# Surface energy and mean nearest-neighbour distance of films that contain nickel: calculated values

The table lists the calculated surface energy and mean nearest-neighbour distance of 8 films that contain nickel, obtained at the PET-OMat-S+D3(BJ) level with UPET.

| crystal | crystal structure | film | surface energy (J/m²) | mean nearest-neighbour distance (Å) |
|---|---|---|---|---|
| ZrHfNi2Sn2(11-20) | R3m | 8.7 Å | 2.27 | 2.5482 |
| Ti2NiPtSi2(010) | Pmc2_1 | 21.7 Å | 3.03 | 2.4051 |
| LuY2Ni3Sb3(11-20) | P3m1 | 6.7 Å | 1.66 | 2.6132 |
| NiRuSi2(001) | P2_1 | 9.1 Å | 2.58 | 2.3599 |
| K2NiAs2(100) | Cmcm | 9.6 Å | 0.48 | 2.7207 |
| Lu3NiPt2Bi3(010) | Imm2 | 13.7 Å | 1.39 | 2.7423 |
| Y2Ni2SiTe(11-20) | R3m | 4.3 Å | 1.41 | 2.4474 |
| LuNiP(110) | half-Heusler | 4.1 Å | 1.60 | 2.3688 |

Crystals with a larger mean nearest-neighbour distance mostly had a lower surface energy. Not every pair followed this tendency. ZrHfNi2Sn2(11-20) had the larger mean nearest-neighbour distance (2.5482 Å against 2.3688 Å for LuNiP(110)), yet its surface energy was higher: 2.27 J/m² against 1.60 J/m².